**Change in volume per atom and maximum gap near the Fermi level of point defects in crystals that contain strontium**

Listed here are 11 point defects in crystals that contain strontium together with their change in volume per atom and maximum gap near the Fermi level. The values were computed with HSE06 in the unnamed plane-wave code.

| crystal | crystal structure | defect | change in volume (%) | max. gap near the Fermi level (eV) |
|---|---|---|---|---|
| SrHfO3 | I4/mcm | 12.5% Ta | −0.620 | 4.981 |
| Sr3V2O8 | R-3m | S-doped, cell of 52 atoms | 2.981 | 4.491 |
| SrO2 | Cmcm | 25% Ba | 5.463 | 4.345 |
| Sr4SnO6 | R-3c | Pb-doped, cell of 44 atoms | 0.918 | 4.191 |
| SrSc2O4 | Cmcm | La-doped, cell of 42 atoms | −0.135 | 4.173 |
| Sr2TiO4 | I4/mmm | 12.5% Se | 30.149 | 3.227 |
| Sr3MoO6 | P2_1/c | S-doped, cell of 40 atoms | 2.494 | 3.106 |
| Sr3Ti2O7 | I4/mmm | Se-doped, cell of 48 atoms | 3.970 | 2.676 |
| SrTiO3 | I4/mcm | C-doped, cell of 40 atoms | 1.981 | 2.288 |
| Sr2ZnCu2S2O2 | I4/mmm | 25% Cl | 5.315 | 1.246 |
| Sr2ZnSb2 | Ibam | Ge-doped, cell of 30 atoms | −1.018 | 0.259 |

The maximum gap near the Fermi level does not follow the change in volume per atom in any evident way here.